The following 13 point defects in crystals that contain nickel were calculated with r2SCAN in VASP 6.6.1, and the table reports their density of states near the Fermi level and substitution energy.

```
crystal   crystal structure                      defect  DOS within 0.4 eV of the Fermi level (states/eV per atom)  substitution energy (eV)
AlNi7                 Fm-3m  Cd-doped, cell of 32 atoms                                                        1.0                       2.5
ThInNi                P-62m  Al-doped, cell of 27 atoms                                                        0.6                      −0.2
CoNi2Si6               Immm  Mn-doped, cell of 36 atoms                                                        0.2                       1.1
Ni                      fcc  Be-doped, cell of 27 atoms                                                        1.1                      −0.6
Zr4Ni2N               Fd-3m  Sn-doped, cell of 28 atoms                                                        0.8                      −0.2
AlNi              CsCl type  Hf-doped, cell of 32 atoms                                                        0.5                       3.1
Ni2B                 I4/mcm   P-doped, cell of 24 atoms                                                        0.6                      −0.1
ThNi                   Pnma  Cu-doped, cell of 32 atoms                                                        0.9                       0.6
CoNi3Si2             Pmc2_1  Ge-doped, cell of 24 atoms                                                        0.5                       0.9
NiSi2              fluorite  Ge-doped, cell of 24 atoms                                                        0.3                       0.5
Al3NiCu               P-3m1  Au-doped, cell of 30 atoms                                                        0.2                      −0.2
NiPtSi2                P4mm  Co-doped, cell of 32 atoms                                                        0.2                       0.1
Ni3S4                 Fd-3m  Cu-doped, cell of 28 atoms                                                        0.6                       0.5
```

In this set of crystals, the substitution energy shows no clear dependence on the density of states near the Fermi level. Splitting the table by whether the crystals contain silicon gives mean densities of states near the Fermi level of 0.3 states/eV per atom for those 4 and 0.7 states/eV per atom for the rest.

Each defect is neutral, and its energy is stated for atoms exchanged with the pure elements.